# Calculated values: mean nearest-neighbour distance and work function of films with (10-10) faces

The table below lists mean nearest-neighbour distance and work function for 6 films with (10-10) faces, calculated with PBE+D3 in CP2K 2026.2.

```
crystal,crystal structure,film,mean nearest-neighbour distance (Å),work function (eV)
CuAuSnSb(10-10),–,"8 Å, Sb at the surface",2.6529,4.9
CuAgAuSn(10-10),–,"8 Å, Ag at the surface",2.6205,4.3
Zn(10-10),hcp,9.1 Å,2.5946,4.2
CuAuSn2(10-10),–,"8 Å, Sn at the surface",2.6677,4.2
InCuAuSn(10-10),–,"8 Å, In at the surface",2.6787,3.9
AlCd(10-10),R-3m,5.1 Å,2.7847,3.8
```

Of all entries, AlCd(10-10) has the largest mean nearest-neighbour distance, at 2.7847 Å. Zn(10-10) has the smallest, at 2.5946 Å. There is an inverse tendency between mean nearest-neighbour distance and work function. Where the mean nearest-neighbour distance is larger, the work function is mostly smaller. Compare CuAuSnSb(10-10) with Zn(10-10): mean nearest-neighbour distance 2.6529 Å against 2.5946 Å, so CuAuSnSb(10-10) has the larger mean nearest-neighbour distance. Its work function, 4.9 eV, is still larger than the 4.2 eV of Zn(10-10).